**Distance to the site's neighbours and change in volume per atom in point defects in crystals that contain tellurium, calculated values**

The table lists distance to the site's neighbours and change in volume per atom for 9 point defects in crystals that contain tellurium. All values were calculated with PBE in VASP 6.6.1.

```
crystal	crystal structure	defect	mean distance to neighbours (Å)	change in volume (%)
Sn2TeSe	R-3m	Bi-doped, cell of 28 atoms	3.1202	1.66
ReTeS	F-43m	Ta-doped, cell of 24 atoms	2.3868	1.10
TeO3	R-3c	N-doped, cell of 32 atoms	2.0529	0.62
InPbTe2	R-3m	Sn-doped, cell of 28 atoms	3.1896	0.49
RbCuTe	P4/nmm	25% Zn, +1% biaxial strain in the (001) plane	2.8260	0.25
CdPbTeSe	R3m	25% Al	2.8597	-1.35
MgTe	Cmc2_1	As-doped, +1.5% biaxial strain in the (10-10) plane, cell of 32 atoms	2.6651	-1.45
Cd8Te3Se4S	P3m1	12.5% Au	2.6737	-1.87
Sn2TeS3	Ima2	N-doped, cell of 24 atoms	2.1485	-5.15
```

Bi-doped Sn2TeSe has the largest change in volume per atom in the table, 1.66 %. N-doped Sn2TeS3 has the smallest change in volume per atom, -5.15 %. Change in volume per atom says little about distance to the site's neighbours in this set. No clear pattern shows. The 3 crystals that contain sulfur have a mean change in volume per atom of -1.97 %. The others have a mean change in volume per atom of 0.04 %.